The densities of states near the Fermi level reported here for 21 crystals that contain silicon are calculated values. They were obtained with VASP, using r2SCAN+SOC. The structures used here were obtained from a previous relaxation with r2SCAN. The mean atomic mass depends only on the chemical formula and is therefore not a result of the calculations.

| crystal | structure | DOS within 0.2 eV of the Fermi level (states/eV per atom) | mean atomic mass (u) |
|---|---|---|---|
| Si3Pb | P-4m2 | 0.042 | 73 |
| SiGe2Pb | P-4m2 | 0.064 | 95 |
| Si3C | P-4m2 | 0.084 | 24 |
| TaSiGe | Fdd2 | 0.251 | 94 |
| Zr2WSi2 | P4/mbm | 0.278 | 84 |
| HfSiGe | Fdd2 | 0.284 | 93 |
| HfSiGe2 | P-4m2 | 0.302 | 88 |
| TiSiGe | Fdd2 | 0.345 | 50 |
| Si3Pb5C2 | Cm | 0.371 | 114 |
| Zr2NbSi2 | P4/mbm | 0.391 | 66 |
| Zr2TaSi2 | P4/mbm | 0.392 | 84 |
| ZrCo2Si2 | I4/mmm | 0.441 | 53 |
| NbWSiC | Pmm2 | 0.444 | 79 |
| Mo3Si | Pm-3n | 0.469 | 79 |
| VWSiC | Pmm2 | 0.537 | 69 |
| TaSiGe2 | P-4m2 | 0.723 | 89 |
| Ti3AlSi | Pm-3m | 0.777 | 40 |
| Re3Si | Pm-3n | 0.856 | 147 |
| MnSi | CsCl type | 0.906 | 42 |
| IrSi | CsCl type | 1.123 | 110 |
| TiSi | CsCl type | 1.414 | 38 |

With 1.414 states/eV per atom, TiSi has the highest density of states near the Fermi level of all crystals in the table, whereas the density of states near the Fermi level of Si3Pb is lowest, at 0.042 states/eV per atom. For the crystals in the table, the density of states near the Fermi level gives no clear indication of the mean atomic mass. The mean density of states near the Fermi level amounts to 0.845 states/eV per atom for the 3 crystals that contain titanium and to 0.442 states/eV per atom for all other crystals in the table.